### A look at crystals of three elements through their Debye temperature and bulk modulus

Using MACE 0.3.16 and the MACE-MPA-0+D3(BJ) method, we computed the Debye temperature and bulk modulus for 8 crystals of three elements, and the table gathers them in one place. The mean atomic mass was not computed in the calculations but derived from the formula.

\begin{tabular}{lrrr}
\hline
crystal & mean atomic mass (u) & elastic Debye temperature (K) & bulk modulus (GPa) \\
\hline
In3SbAs2 (Cmc2\_1) & 103 & 197.64 & 51.2 \\
ZrNiSn (half-Heusler) & 90 & 374.51 & 150.9 \\
In4AsP3 (Amm2) & 78 & 257.05 & 68.5 \\
Lu3GaO6 (R3) & 69 & 395.45 & 162.8 \\
Ta3SbO10 (Pm) & 59 & 464.10 & 193.3 \\
Y2InN3 (C2/m) & 56 & 525.35 & 160.4 \\
SnSiO4 (C222\_1) & 35 & 246.91 & 9.4 \\
NaLiS2 (P3m1) & 24 & 313.61 & 33.3 \\
\hline
\end{tabular}

As a rule of thumb, the Debye temperature follows the bulk modulus here. A crystal whose bulk modulus is higher mostly has a Debye temperature that is higher. The tendency does not hold everywhere. Compared with SnSiO4, In3SbAs2 has a higher bulk modulus (51.2 GPa against 9.4 GPa) but a lower Debye temperature (197.64 K against 246.91 K).